Fermi velocity and density of states near the Fermi level of crystals that contain zirconium

For 18 crystals that contain zirconium, the Fermi velocity and density of states near the Fermi level were calculated with LDA using Quantum ESPRESSO 7.5. The results are given in the table. The structures used in these calculations had previously been relaxed with PBE. Mean atomic masses were computed from the formula of each crystal and are not results of the calculations.

| crystal | structure | mean Fermi velocity (×10⁵ m/s) | mean atomic mass (u) | DOS within 0.2 eV of the Fermi level (states/eV per atom) |
|---|---|---|---|---|
| ZrNiSi2 | P4/mmm | 4.79 | 52 | 0.471 |
| ZrCoSi2 | P4/mmm | 3.89 | 52 | 0.640 |
| ZrC | rock salt | 5.59 | 52 | 0.156 |
| Zr2CN | R-3m | 7.97 | 52 | 0.261 |
| ZrN | rock salt | 10.11 | 53 | 0.338 |
| ZrNbN2 | P-6m2 | 4.20 | 53 | 0.389 |
| ZrSi | Cmmm | 4.27 | 60 | 0.483 |
| ZrSi | Cmcm | 4.79 | 60 | 0.284 |
| ZrRuSi2 | P4/mmm | 5.01 | 62 | 0.546 |
| ZrPdSi2 | P4/mmm | 5.32 | 63 | 0.469 |
| ZrHfCN | P3m1 | 5.04 | 74 | 0.321 |
| ZrCu2Ag | Heusler | 4.09 | 82 | 0.753 |
| ZrCdCu2 | Heusler | 5.42 | 83 | 0.355 |
| ZrRu2Mo | P4/mmm | 3.06 | 97 | 1.244 |
| ZrCd | P4/nmm | 4.03 | 102 | 0.726 |
| ZrCu2Au | Heusler | 4.59 | 104 | 0.599 |
| Zr2Au | I4/mmm | 4.18 | 126 | 0.537 |
| ZrIr3 | Cu3Au type | 4.99 | 167 | 0.720 |

A higher density of states near the Fermi level is mostly accompanied by a lower Fermi velocity in this table. Although the density of states near the Fermi level of ZrRuSi2 (0.546 states/eV per atom) is higher than that of ZrNbN2 (0.389 states/eV per atom), the Fermi velocity of ZrRuSi2 (5.01 ×10⁵ m/s) is higher than that of ZrNbN2 (4.20 ×10⁵ m/s). The 4 crystals that contain nitrogen have a mean Fermi velocity of 6.83 ×10⁵ m/s, compared with 4.57 ×10⁵ m/s for the others.